# Band gap, surface energy and work function of films that contain nitrogen

This table summarises the band gap, surface energy and work function of 12 films that contain nitrogen. The values are not measured but were calculated with r2SCAN in VASP.

| crystal | crystal structure | film | band gap (eV) | surface energy (J/m²) | work function (eV) |
|---|---|---|---|---|---|
| WN2(11-20) | P-6m2 | 5.8 Å | 0.00 | 3.672 | 3.779 |
| Sc3Al2N5(100) | C2/m | 4.4 Å | 0.00 | 3.539 | 3.279 |
| Ta2N(11-20) | P-31m | 7.9 Å | 0.00 | 3.337 | 3.925 |
| Hf3CN2(001) | Immm | 4.8 Å | 0.00 | 3.001 | 2.845 |
| V8N(100) | P4_2/mnm | 12.9 Å | 0.00 | 2.917 | 4.769 |
| VMoN2(11-20) | P-6m2 | 8.4 Å | 0.00 | 2.732 | 4.394 |
| ZrHfNbN3(11-20) | P3m1 | 9.5 Å | 0.00 | 2.550 | 3.136 |
| HfTaN2(11-20) | P-6m2 | 6.0 Å | 0.00 | 2.465 | 4.111 |
| V2SiS2N2(11-20) | P-6m2 | 4.5 Å | 0.00 | 1.577 | 5.925 |
| ZrN(001) | rock salt | 6.8 Å | 0.00 | 1.554 | 2.045 |
| ZrTiN2(110) | P4/mmm | 4.4 Å | 0.00 | 1.479 | 2.473 |
| InN(001) | rock salt | 14.0 Å | 0.00 | 0.991 | 4.280 |

In these data, knowledge of the work function gives little indication of the surface energy. The 3 crystals that contain zirconium have a mean surface energy of 1.861 J/m², compared with 2.692 J/m² for the remainder.